Crystals of space group P4/mmm: Debye temperature, density, Poisson's ratio and mean nearest-neighbour distance

Below are calculated Debye temperature, density, Poisson's ratio and mean nearest-neighbour distance for 7 crystals of space group P4/mmm. The values come from PBE calculations run in Quantum ESPRESSO 7.5.

| crystal | elastic Debye temperature (K) | density (g/cm³) | Poisson's ratio | mean nearest-neighbour distance (Å) |
|---|---|---|---|---|
| InH2F | 359.49 | 3.612 | 0.29 | 1.9652 |
| YSc2AlN4 | 779.75 | 4.592 | 0.20 | 2.1024 |
| YScN2 | 711.21 | 5.080 | 0.20 | 2.3601 |
| YSc2GaN4 | 685.85 | 5.223 | 0.22 | 2.1399 |
| YSc2InN4 | 636.26 | 5.683 | 0.23 | 2.2896 |
| MgCdO2 | 482.12 | 5.850 | 0.30 | 2.2874 |
| Al2RhIr | 417.80 | 10.637 | 0.30 | 2.6013 |

Within one group, the Poisson's ratio rises with each heavier member of the series YSc2AlN4 0.20, YSc2GaN4 0.22, YSc2InN4 0.23. A higher Poisson's ratio mostly goes with a lower Debye temperature. MgCdO2 and InH2F do not follow this: MgCdO2 has the higher Poisson's ratio (0.30 against 0.29), but its Debye temperature is higher (482.12 K against 359.49 K). Splitting the table into the 4 crystals that contain yttrium and the rest gives mean Poisson's ratios of 0.21 and 0.30. Compared with measurement, PBE typically overestimates volumes slightly and underestimates densities slightly.